### Calculated values of formation energy, effective hole mass, effective electron mass and mean nearest-neighbour distance for crystals that contain selenium

The formation energy, effective hole mass, effective electron mass and mean nearest-neighbour distance of 16 crystals that contain selenium are listed in the table below. All values were calculated with r2SCAN+D4 in the unnamed plane-wave code.

```
crystal             formation energy (eV/atom)  hole mass (mₑ)  electron mass (mₑ)  mean nearest-neighbour distance (Å)
ZnHgSe2 (Pna2_1)                       -0.5316           0.157               0.053                               2.4969
In4Se3S (Pm)                           -0.6907           0.269               0.137                               2.6008
In4TeSe2S (Pm)                         -0.6214           0.278               0.143                               2.6314
In2SeS (P-6m2)                         -0.7079           0.293               0.156                               2.5845
In6TeSe2S3 (Cm)                        -0.6607           0.299               0.151                               2.6048
In6Te2SeS3 (Cm)                        -0.6118           0.300               0.147                               2.6251
Zn4Cd4TeSe3S4 (Pm)                     -0.7972           0.328               0.138                               2.4419
Zn8TeSe3S4 (Pm)                        -0.8727           0.349               0.161                               2.3700
Cu8SeSO2 (F-43m)                       -0.2377           0.461               0.561                               1.8889
GaInSeS (P-6m2)                        -0.6885           0.475               0.181                               2.4948
Bi4Se3S3 (P2/m)                        -0.4544           0.476               0.196                               2.8037
Cu8SeO3 (F-43m)                        -0.2244           0.478               0.668                               1.8807
Al2SeS (P-6m2)                         -0.9322           0.626               0.522                               2.3768
InCuSe2 (P6_3/mmc)                     -0.3668           0.657               0.149                               2.3636
H3SeC4 (P2_1/c)                         0.0972           2.387               2.335                               1.2156
H8SeC13 (P2/c)                          0.0103           4.523               2.379                               1.1904
```

The largest mean nearest-neighbour distance in the table is found for Bi4Se3S3 (2.8037 Å), and the smallest mean nearest-neighbour distance for H8SeC13 (1.1904 Å). In most cases, the mean nearest-neighbour distance is smaller where the effective hole mass is larger.

The tendency does not hold for Bi4Se3S3 and ZnHgSe2. With an effective hole mass of 0.476 mₑ, Bi4Se3S3 exceeds ZnHgSe2 (0.157 mₑ), but its mean nearest-neighbour distance, 2.8037 Å, is larger than that of ZnHgSe2, 2.4969 Å. The mean nearest-neighbour distance of Bi4Se3S3 is 2.8037 Å, that of Cu8SeO3 is 1.8807 Å, although their effective hole masses are close, at 0.476 mₑ and 0.478 mₑ.